**The mean nearest-neighbour distance and surface energy of films with (010) faces**

Using UPET at the PET-OMat-S level, we obtain the mean nearest-neighbour distance and surface energy for 7 films with (010) faces. The table below summarizes them.

<table>
<tr><th>crystal</th><th>crystal structure</th><th>film</th><th>mean nearest-neighbour distance (Å)</th><th>surface energy (J/m²)</th></tr>
<tr><td>NbSn2(010)</td><td>Fddd</td><td>9.8 Å</td><td>2.838</td><td>1.063</td></tr>
<tr><td>TiNbGe2(010)</td><td>Cmmm</td><td>9.4 Å</td><td>2.635</td><td>0.900</td></tr>
<tr><td>Fe2CoPt(010)</td><td>Immm</td><td>8.5 Å</td><td>2.472</td><td>1.891</td></tr>
<tr><td>ZrRuP(010)</td><td>Pnma</td><td>5.8 Å</td><td>2.468</td><td>2.176</td></tr>
<tr><td>FeCo2Pt(010)</td><td>C2/m</td><td>7.7 Å</td><td>2.455</td><td>2.249</td></tr>
<tr><td>Fe3Co(010)</td><td>Cmmm</td><td>7.9 Å</td><td>2.430</td><td>2.432</td></tr>
<tr><td>FeNiB2(010)</td><td>Amm2</td><td>8.7 Å</td><td>1.931</td><td>2.839</td></tr>
</table>

Among these crystals, FeNiB2(010) has the highest surface energy, 2.839 J/m², and TiNbGe2(010) the lowest, 0.900 J/m². As a rule, though not without exception, the crystals with the larger mean nearest-neighbour distance show the lower surface energy. NbSn2(010) and TiNbGe2(010) depart from the trend. With a mean nearest-neighbour distance of 2.838 Å, NbSn2(010) exceeds TiNbGe2(010) (2.635 Å), yet the surface energy of NbSn2(010), 1.063 J/m², is higher than that of TiNbGe2(010), 0.900 J/m².